# Crystals that contain tungsten: mean nearest-neighbour distance, density and formation energy

We calculated the mean nearest-neighbour distance, density and formation energy of 10 crystals that contain tungsten with vdW-DF-cx, using VASP, and collected the results in the table below. The mean atomic mass needs no calculation of this kind, since the formula fixes it.

```
crystal     structure  mean nearest-neighbour distance (Å)  density (g/cm³)  formation energy (eV/atom)  mean atomic mass (u)
NbAl10W          P312                                 2.76            4.818                     -0.1850                    46
NbWS4           P-6m2                                 2.44            6.118                     -1.0643                    67
TaAl6W         P4/mmm                                 2.76            7.089                     -0.0421                    66
AlWO4            Cmmm                                 1.90            7.606                     -2.6151                    46
WS2               R3m                                 2.41            7.771                     -0.9762                    83
Zr2WSi2        P4/mbm                                 2.55            8.351                     -0.7788                    84
Nb2V3WC3           R3                                 2.07            8.523                     -0.4300                    62
NbV3W2C3           R3                                 2.05           10.156                     -0.3903                    72
WN        zinc blende                                 2.01           13.148                      0.1002                    99
WN           wurtzite                                 2.00           14.110                     -0.2168                    99
```

As a rule of thumb for this table, the higher the density, the smaller the mean nearest-neighbour distance, although the trend is not strict. The trend does not hold for Nb2V3WC3 and AlWO4. The density is 8.523 g/cm³ for Nb2V3WC3 and 7.606 g/cm³ for AlWO4, while the mean nearest-neighbour distance is 2.07 Å for Nb2V3WC3, which is larger than the 1.90 Å of AlWO4.